This table contains calculated density, mean nearest-neighbour distance and formation energy for 15 crystals that contain rhenium. Method: r2SCAN. Program: VASP. The mean atomic mass follows directly from the formula of each crystal and is not a result of the calculations.

\begin{tabular}{lrrrrr}
\hline
crystal & structure & density (g/cm³) & mean nearest-neighbour distance (Å) & mean atomic mass (u) & formation energy (eV/atom) \\
\hline
Re3MoO12 & P4/mmm & 6.55 & 1.8761 & 52.9 & -1.7636 \\
Re2WO9 & P-3m1 & 7.20 & 1.8804 & 58.4 & -1.8562 \\
ZrReSi & P-62m & 10.55 & 2.5918 & 101.8 & -0.8440 \\
Ta2ReMoP4 & Pmm2 & 10.67 & 2.4655 & 96.0 & -0.6815 \\
BeReN2 & P6\_3/mmc & 11.19 & 1.9842 & 55.8 & -0.1472 \\
Nb2Re & Fmmm & 12.31 & 2.7207 & 124.0 & -0.1761 \\
ReMoB2 & I-4m2 & 12.38 & 2.0839 & 75.9 & -0.2949 \\
ReMoB2 & P2/c & 12.39 & 2.0740 & 75.9 & -0.3066 \\
MnAl2Re3 & Amm2 & 13.61 & 2.5697 & 111.3 & -0.2120 \\
NbRe & Cmmm & 14.38 & 2.7511 & 139.6 & -0.2146 \\
ZrTiRe4 & P6\_3mc & 14.62 & 2.7099 & 147.3 & -0.3447 \\
FeRe2B2 & P4/mbm & 15.05 & 2.0868 & 90.0 & -0.1356 \\
Re3Pb & P4mm & 17.66 & 2.5882 & 191.5 & 0.9759 \\
TiRe7 & P2/m & 18.90 & 2.6453 & 168.9 & 0.0257 \\
Os7Re & P-6m2 & 22.32 & 2.6774 & 189.7 & -0.0528 \\
\hline
\end{tabular}

The largest mean nearest-neighbour distance in the table belongs to NbRe (2.7511 Å), the smallest mean nearest-neighbour distance to Re3MoO12 (1.8761 Å). The table shows a tendency for the mean atomic mass to be higher in crystals whose mean nearest-neighbour distance is larger. Against the trend, Nb2Re, although its mean nearest-neighbour distance (2.7207 Å) is larger than that of Re3Pb (2.5882 Å), has a mean atomic mass of 124.0 u, which is lower than the 191.5 u of Re3Pb. Although ZrReSi and Re3Pb are close in mean nearest-neighbour distance, at 2.5918 Å and 2.5882 Å, they differ clearly in mean atomic mass, at 101.8 u and 191.5 u.